# Computed defect formation energy and maximum shift of a host atom of oxygen interstitials

Here are the calculated defect formation energy and maximum shift of a host atom for 14 oxygen interstitials, obtained with MACE-MPA-0 in MACE.

```
crystal,crystal structure,defect,defect formation energy (eV),max. shift of a host atom (Å)
CeAs,rock salt,"O interstitial, cell of 33 atoms",-3.75,0.321
GaBi,zinc blende,"O interstitial, cell of 33 atoms",-1.31,0.737
SiGe3O8,Cmmm,"O interstitial, cell of 25 atoms",3.94,0.672
TaNbC2,R-3m,"O interstitial, cell of 33 atoms",2.23,0.257
Si2Ge5,C2/m,"O interstitial, cell of 29 atoms",-2.09,0.478
In4Te3,R-3m,"O interstitial, cell of 29 atoms",-2.10,0.871
ZrHfO4,Cmmm,"O interstitial, cell of 25 atoms",1.46,0.726
In2CO,R3m,"O interstitial, cell of 29 atoms",-2.35,0.562
MgZnO2,Amm2,"O interstitial, −0.5% biaxial strain in the (10-10) plane, cell of 33 atoms",1.50,0.777
Si2Ge3C3,P3m1,"O interstitial, cell of 33 atoms",-2.30,0.766
BaSr2Ti3O9,P4/mmm,"O interstitial, cell of 31 atoms",4.17,0.476
AlN,I4/mmm,"O interstitial, −2% biaxial strain in the (001) plane, cell of 33 atoms",4.16,0.604
AuSn4,C2/c,"O interstitial, cell of 31 atoms",-1.95,0.393
Si2GeSnO8,C2,"O interstitial, cell of 25 atoms",1.53,0.630
```

The maximum shift of a host atom is largest for the O interstitial in In4Te3 (0.871 Å) and smallest for the O interstitial in TaNbC2 (0.257 Å). The defect formation energy does not follow the maximum shift of a host atom in any clear way in this set. Close in maximum shift of a host atom (0.777 Å for the O interstitial in MgZnO2, 0.766 Å for the O interstitial in Si2Ge3C3), the two differ clearly in defect formation energy: 1.50 eV and -2.30 eV.

These are neutral defects. The reference for the exchanged atoms is the pure elements.